**Results for films with (001) faces that contain sulfur: surface energy, mean nearest-neighbour distance and band gap**

Calculations with PBE in VASP 6.6.1 gave the surface energy, mean nearest-neighbour distance and band gap of 6 films with (001) faces that contain sulfur, which are listed in the table.

| crystal | crystal structure | film | surface energy (J/m²) | mean nearest-neighbour distance (Å) | band gap (eV) |
|---|---|---|---|---|---|
| BaS(001) | rock salt | 12.9 Å | 0.31 | 3.1380 | 2.169 |
| PbS(001) | rock salt | 14.7 Å | 0.20 | 2.8597 | 0.852 |
| NbPS(001) | Immm | 12.0 Å | 1.15 | 2.4634 | 0.000 |
| CuS(001) | Cmcm | 21.9 Å | 0.55 | 2.2103 | 0.000 |
| GaW4S8(001) | F-43m | 14.7 Å | 0.39 | 2.3382 | 0.000 |
| NiS2(001) | Pnma | 5.5 Å | 0.25 | 2.1642 | 0.000 |

The mean nearest-neighbour distance was largest for BaS(001), with 3.1380 Å, and smallest for NiS2(001), with 2.1642 Å. The mean nearest-neighbour distance mostly rose with the band gap across the table.